### Calculated Young's modulus, Debye temperature and density of crystals of space group Pm-3m that contain chlorine

Listed here are 12 crystals of space group Pm-3m that contain chlorine with their Young's modulus, Debye temperature and density. The values were calculated with PET-OMAD-S, using UPET.

| crystal | Young's modulus (GPa) | elastic Debye temperature (K) | density (g/cm³) |
|---|---|---|---|
| Rb4Br3Cl | 18.93 | 147 | 3.3 |
| Rb4ICl3 | 18.80 | 152 | 3.0 |
| Cs4ClF3 | 25.02 | 160 | 4.2 |
| KAg3Cl4 | 29.14 | 179 | 4.7 |
| K4Br3Cl | 21.24 | 182 | 2.6 |
| Ba3SrCl8 | 27.84 | 182 | 3.5 |
| K4ICl3 | 21.63 | 193 | 2.4 |
| Rb4ClF3 | 31.35 | 211 | 3.4 |
| Na4BrCl3 | 36.36 | 280 | 2.5 |
| K4ClF3 | 35.44 | 291 | 2.3 |
| Li4BrCl3 | 53.34 | 369 | 2.6 |
| Li4HCl3 | 58.56 | 478 | 1.9 |

Of the crystals listed, KAg3Cl4 has the highest density, at 4.7 g/cm³, and Li4HCl3 the lowest, at 1.9 g/cm³. The Debye temperature and the density broadly move in opposite directions: where the former is higher, the latter is usually lower. The tendency does not hold for KAg3Cl4 and Rb4Br3Cl. With a Debye temperature of 179 K, KAg3Cl4 exceeds Rb4Br3Cl (147 K), while its density of 4.7 g/cm³ is higher than the 3.3 g/cm³ of Rb4Br3Cl. The density increases steadily along the series K4ClF3 2.3 g/cm³, Rb4ClF3 3.4 g/cm³, Cs4ClF3 4.2 g/cm³, in which one element is replaced by the next below it in its group.